Worked example: mean nearest-neighbour distance and surface energy for films with (010) faces

The table lists 8 films with (010) faces together with their mean nearest-neighbour distance and surface energy. All values were calculated with SevenNet-l3i5 in SevenNet.

```
crystal	crystal structure	film	mean nearest-neighbour distance (Å)	surface energy (J/m²)
CuAgO2(010)	C2/m	7.1 Å	1.94	1.35
TaMo4(010)	Fmmm	8.9 Å	2.68	2.42
TiSe(010)	Pnma	6.8 Å	2.50	0.76
TiSi(010)	Cmmm	10.3 Å	2.64	1.24
Ga2O3(010)	Pbcn	5.0 Å	1.90	1.25
Rh2Sn(010)	Pnma	4.2 Å	2.66	1.29
NiMo2B2(010)	Immm	9.0 Å	2.04	3.07
BaSrCuO3(010)	Imm2	6.0 Å	2.16	0.82
```

Look at the column for the mean nearest-neighbour distance. Its largest entry, 2.68 Å, is that of TaMo4(010). Its smallest entry, 1.90 Å, is that of Ga2O3(010). Now we compare the surface energy with the mean nearest-neighbour distance. In this table, no clear relation between them can be seen. The surface energy hardly separates TiSi(010) from Ga2O3(010): 1.24 J/m² against 1.25 J/m². The mean nearest-neighbour distance separates them clearly: 2.64 Å against 1.90 Å.